# Grüneisen parameter, longitudinal speed of sound and mean nearest-neighbour distance calculated for crystals that contain caesium

The values in the table were obtained from PET-OMAD-S calculations in UPET and cover the Grüneisen parameter, longitudinal speed of sound and mean nearest-neighbour distance of 11 crystals that contain caesium. No calculation was needed for the mean atomic mass, which followed from the formula.

| crystal | Grüneisen parameter at 300 K | mean atomic mass (u) | longitudinal speed of sound (km/s) | mean nearest-neighbour distance (Å) |
|---|---|---|---|---|
| Cs2NaScF6 (Fm-3m) | 1.78 | 45 | 3.875 | 2.2779 |
| Cs2AgSbCl6 (Fm-3m) | 1.81 | 71 | 3.299 | 2.8611 |
| Cs2RbI3 (P-3m1) | 1.80 | 122 | 2.278 | 3.8351 |
| CsRb3Br4 (Pm-3m) | 1.69 | 89 | 2.542 | 3.4739 |
| CsBr (CsCl type) | 2.23 | 106 | 2.434 | 3.6702 |
| CsRb3Pd2C4 (Cm) | 1.36 | 65 | 3.527 | 2.1660 |
| CsRb3F4 (Pm-3m) | 1.65 | 58 | 3.285 | 2.8563 |
| Cs3RbF4 (Pm-3m) | 1.77 | 70 | 2.952 | 2.9386 |
| CsCaF3 (cubic perovskite) | 1.40 | 46 | 4.683 | 2.4312 |
| CsF (rock salt) | 1.82 | 76 | 2.909 | 2.9729 |
| CsBiSe2 (R-3m) | 1.88 | 125 | 2.888 | 3.1035 |

A higher longitudinal speed of sound tended to go with a smaller mean nearest-neighbour distance in this set. Comparing CsCaF3 with CsRb3Pd2C4 went against the tendency: the longitudinal speed of sound of CsCaF3 was higher (4.683 km/s against 3.527 km/s), yet its mean nearest-neighbour distance was larger (2.4312 Å against 2.1660 Å). The highest longitudinal speed of sound in the table was found for CsCaF3 (4.683 km/s), the lowest longitudinal speed of sound for Cs2RbI3 (2.278 km/s). We compared the 5 crystals that contain fluorine with the rest: their mean longitudinal speed of sound was 3.541 km/s, compared with 2.828 km/s for the others.